### Computed formation energy and effective electron mass for crystals of space group I-42m

Using the unnamed code with r2SCAN, the formation energy and effective electron mass were calculated for 17 crystals of space group I-42m, and the results are collected below.

```
crystal     formation energy (eV/atom)  electron mass (mₑ)
Cu2AgPSe4                       −0.194               0.091
Li4Cu3AgS4                      −0.817               0.131
Li2HgSiTe4                      −0.542               0.151
NaZn2AlTe4                      −0.650               0.157
Mg2AlAgTe4                      −0.745               0.174
LiAlCd2Se4                      −1.014               0.185
Zn2GaCuS4                       −0.862               0.188
Mg2AlAgSe4                      −1.108               0.193
Mg2GaAuS4                       −1.073               0.217
Al2CuAgS4                       −0.924               0.248
Mg2AlAgS4                       −1.306               0.261
Be3HgO4                         −2.032               0.328
SrAl2SnO6                       −2.683               0.373
KGe2BiO6                        −1.573               0.418
Na3PO4                          −2.334               0.508
YTiAl2O6                        −3.259               1.202
LaScGa2O6                       −2.812               1.538
```

As a rule, though not without exception, the crystals with a higher formation energy show a smaller effective electron mass. The tendency does not hold for NaZn2AlTe4 compared with Li4Cu3AgS4. Although the formation energy of NaZn2AlTe4 is higher, −0.650 eV/atom as opposed to −0.817 eV/atom, its effective electron mass of 0.157 mₑ is larger than the 0.131 mₑ of Li4Cu3AgS4. In terms of effective electron mass, LaScGa2O6 (1.538 mₑ) and Cu2AgPSe4 (0.091 mₑ) mark the two ends of the range.